## Calculated net spin moment per atom and work function of films with (11-20) faces

GPAW calculations with LDA provided the net spin moment per atom and work function of the 8 films with (11-20) faces in the table. Structural relaxation preceded these calculations and was performed with PBE.

| crystal | crystal structure | film | net moment per atom (μB) | work function (eV) |
|---|---|---|---|---|
| FeCo(11-20) | R-3m | 8.9 Å | 2.101 | 3.83 |
| MnTe(11-20) | NiAs type | 6.3 Å | 2.023 | 4.80 |
| Co3Ag2Ru(11-20) | – | 8 Å, Ru at the surface | 1.254 | 4.60 |
| Co3Ag2Rh(11-20) | – | 8 Å, Rh at the surface | 1.079 | 4.84 |
| TiMnSb2(11-20) | P-3m1 | 8.0 Å | 0.962 | 4.65 |
| Co3Ag2Pd(11-20) | – | 8 Å, Pd at the surface | 0.945 | 4.83 |
| CoAg(11-20) | WC type | 8.1 Å | 0.846 | 4.53 |
| AlCo(11-20) | R-3m | 6.8 Å | 0.345 | 4.32 |

No clear relation between the work function and the net spin moment per atom is apparent in the table. The work function of MnTe(11-20) (4.80 eV) is close to that of Co3Ag2Rh(11-20) (4.84 eV). Their net spin moment per atom, however, differs clearly, at 2.023 μB and 1.079 μB. The net spin moment per atom ranges from 0.345 μB for AlCo(11-20) to 2.101 μB for FeCo(11-20).